## Calculated mean nearest-neighbour distance and static permittivity of crystals that contain thallium

Each of the 12 crystals that contain thallium in the table was calculated with r2SCAN using the unnamed plane-wave code, and the columns give their mean nearest-neighbour distance and static permittivity.

| crystal | structure | mean nearest-neighbour distance (Å) | static relative permittivity |
|---|---|---|---|
| KTlO | C2/m | 2.448 | 9.57 |
| CsK3Tl4O4 | P1 | 2.469 | 9.86 |
| CsKTl2O2 | P-1 | 2.493 | 9.98 |
| Cs3KTl4O4 | P1 | 2.518 | 10.37 |
| CsTlO | C2/m | 2.542 | 10.90 |
| Y3ZnTlP4 | P-43m | 2.631 | 11.49 |
| Tl2SiF6 | Fm-3m | 1.991 | 12.21 |
| TlCl | rock salt | 3.218 | 18.63 |
| Tl3AsS3 | R3m | 2.596 | 21.50 |
| InTlTeS4 | I-4 | 2.541 | 22.68 |
| Tl2TeS4 | I4/m | 2.596 | 26.73 |
| ScTlS2 | P6_3/mmc | 2.750 | 27.89 |

Crystals with a higher static permittivity tend to have a larger mean nearest-neighbour distance as well, although the trend is not without exceptions. InTlTeS4 and Y3ZnTlP4 show that the rule can fail. The static permittivity is higher for InTlTeS4 (22.68) than for Y3ZnTlP4 (11.49), whereas the mean nearest-neighbour distance is smaller for InTlTeS4 (2.541 Å) than for Y3ZnTlP4 (2.631 Å). Another case of this kind is Tl2SiF6 compared with CsKTl2O2. Although the static permittivity of Tl2SiF6 (12.21) is higher than that of CsKTl2O2 (9.98), the mean nearest-neighbour distance of Tl2SiF6 (1.991 Å) is smaller than that of CsKTl2O2 (2.493 Å).